## Computed minimum direct gap and surface energy for films with (10-10) faces

Below are 11 films with (10-10) faces with their minimum direct gap and surface energy, each calculated with LDA using CP2K.

| crystal | crystal structure | film | minimum direct gap (eV) | surface energy (J/m²) |
|---|---|---|---|---|
| InN(10-10) | wurtzite | 12.2 Å | 0.222 | 1.5 |
| B6AsP2N3(10-10) | P31m | 13.0 Å | 0.298 | 0.1 |
| Pb4SeS3(10-10) | R-3m | 3.6 Å | 0.713 | 0.6 |
| MgTe(10-10) | NiAs type | 10.9 Å | 1.305 | 0.6 |
| AlGaCu2O4(10-10) | P-3m1 | 7.6 Å | 1.520 | 1.1 |
| Si5SnC6(10-10) | P31m | 14.3 Å | 2.122 | 2.8 |
| AlP(10-10) | wurtzite | 6.7 Å | 2.152 | 1.0 |
| ZnS(10-10) | wurtzite | 9.8 Å | 2.259 | 0.6 |
| ZnSe(10-10) | wurtzite | 3.4 Å | 2.355 | 0.4 |
| AlN(10-10) | wurtzite | 13.5 Å | 3.053 | 2.5 |
| Cs2ZrF6(10-10) | P-3m1 | 5.4 Å | 6.616 | 0.3 |

In this table there is no clear relation between the minimum direct gap and the surface energy. A similar minimum direct gap does not mean a similar surface energy. For Si5SnC6(10-10) and AlP(10-10) the minimum direct gap is 2.122 eV and 2.152 eV, but the surface energy is 2.8 J/m² and 1.0 J/m².